**Poisson's ratio, elastic constant C44 and Young's modulus for a set of crystals of two elements**

The Poisson's ratio, elastic constant C44 and Young's modulus given here for 8 crystals of two elements were calculated, with MACE-MPA-0 as the method and MACE as the code.

```
crystal   structure  Poisson's ratio  C44 (GPa)  Young's modulus (GPa)
FeIr7         Fm-3m            0.260     247.80                 539.21
NbC         WC type            0.389      48.59                 226.45
SrBr2      fluorite            0.367       3.40                  22.19
TcW3          Pm-3n            0.358      82.15                 301.46
Ag2O          Pn-3m            0.472       3.70                  10.33
NbC       rock salt            0.276     140.57                 450.12
Ti2N         rutile            0.267     125.34                 288.58
VZn3     Cu3Au type            0.281      94.52                 168.31
```

As a rule, the Young's modulus tends to be higher where the elastic constant C44 is higher. Against the tendency, the Young's modulus of Ag2O is lower than that of SrBr2 (10.33 GPa against 22.19 GPa), even though Ag2O has the higher elastic constant C44 (3.70 GPa against 3.40 GPa). The Young's modulus ranges from 10.33 GPa for Ag2O to 539.21 GPa for FeIr7.